The table below gives the mean nearest-neighbour distance and surface energy for 10 films that contain aluminium. All numbers come from PET-OMat-S calculations run in UPET.

```
crystal           crystal structure    film  mean nearest-neighbour distance (Å)  surface energy (J/m²)
InAlSb2(11-20)                 P3m1   6.7 Å                               2.7292                   0.38
AlAg(11-20)                 WC type   8.8 Å                               2.7140                   0.84
GaAlP2(11-20)                  P3m1   7.6 Å                               2.3413                   0.73
Mn2Al5(100)                  P4/mbm  13.2 Å                               2.5903                   1.59
Al2In3P5(11-20)                 R3m   4.0 Å                               2.4150                   0.52
Mn2ZnAl(110)                 P4/mmm   3.8 Å                               2.6267                   1.64
AlGa2As2P(010)                 Imm2  18.0 Å                               2.4166                   0.56
V2AlC(11-20)               P6_3/mmc   5.8 Å                               2.1319                   2.82
AlGa2SbP2(11-20)               P3m1   4.0 Å                               2.3723                   0.45
Al4RuMo(100)                   Cmmm   9.0 Å                               2.6266                   1.57
```

Among these crystals, the mean nearest-neighbour distance is largest for InAlSb2(11-20), with 2.7292 Å. It is smallest for V2AlC(11-20), with 2.1319 Å. I could not find a clear trend between the surface energy and the mean nearest-neighbour distance in this table.